Computed degree of spin polarisation near the Fermi level, Fermi velocity and net spin moment per atom for crystals of two elements

This table holds calculated degree of spin polarisation near the Fermi level, Fermi velocity and net spin moment per atom for 10 crystals of two elements, obtained with PBE in Quantum ESPRESSO 7.5.

| crystal | structure | degree of spin polarisation (%) | mean Fermi velocity (×10⁵ m/s) | net moment per atom (μB) |
|---|---|---|---|---|
| MnAu2 | I4/mmm | 5.72 | 7.9 | 1.3 |
| MnPt | P4/mmm | 14.67 | 6.3 | 2.2 |
| CoGe | CsCl type | 33.02 | 3.8 | 0.4 |
| FeB | Cmcm | 42.45 | 3.0 | 0.7 |
| VC | WC type | 6.13 | 2.9 | 0.4 |
| NiPt | P4/nmm | 56.05 | 2.8 | 0.5 |
| ZnCo | WC type | 67.07 | 2.6 | 0.7 |
| Ni2Pd | I4/mmm | 77.95 | 2.5 | 0.6 |
| VN | zinc blende | 50.38 | 2.5 | 0.4 |
| InNi3 | Cu3Au type | 54.16 | 2.3 | 0.2 |

A higher degree of spin polarisation near the Fermi level tended to go with a lower Fermi velocity. A counterexample was CoGe compared with VC. Its degree of spin polarisation near the Fermi level of 33.02 % exceeded the 6.13 % of VC, but its Fermi velocity of 3.8 ×10⁵ m/s was higher than the 2.9 ×10⁵ m/s of VC. The lowest Fermi velocity in the table belonged to InNi3 (2.3 ×10⁵ m/s), the highest to MnAu2 (7.9 ×10⁵ m/s).